Computed ionisation energy, band gap and electron affinity for a set of single layers

The 10 single layers below are listed with their ionisation energy, band gap and electron affinity, computed by r2SCAN+rVV10 in the unnamed plane-wave code. All calculations use structures previously relaxed with rVV10.

```
crystal     ionisation energy (eV)  band gap (eV)  electron affinity (eV)
MnFeH4O4                      1.41          0.153                     1.3
WMoTe4                        4.95          1.099                     3.9
MnZnCl4                       6.96          2.985                     4.0
Bi4Se3S3                      5.62          1.323                     4.3
GeSnBi4Te8                    5.23          0.909                     4.3
Sb4Se3S3                      5.40          1.016                     4.4
CdNiCl4                       7.79          2.609                     5.2
VCrP2Se8                      5.47          0.252                     5.2
GeSnBi4S8                     6.17          0.918                     5.3
FeCl3                         7.88          1.338                     6.5
```

FeCl3 has the highest ionisation energy in the table, 7.88 eV. The lowest is that of MnFeH4O4, 1.41 eV. A larger band gap mostly goes with a higher ionisation energy in these crystals.

An exception is WMoTe4: its band gap is larger than that of VCrP2Se8 (1.099 eV against 0.252 eV), yet its ionisation energy is lower (4.95 eV against 5.47 eV). Within the table, the 3 crystals that contain chlorine show a mean ionisation energy of 7.54 eV, compared with 4.89 eV for those that do not.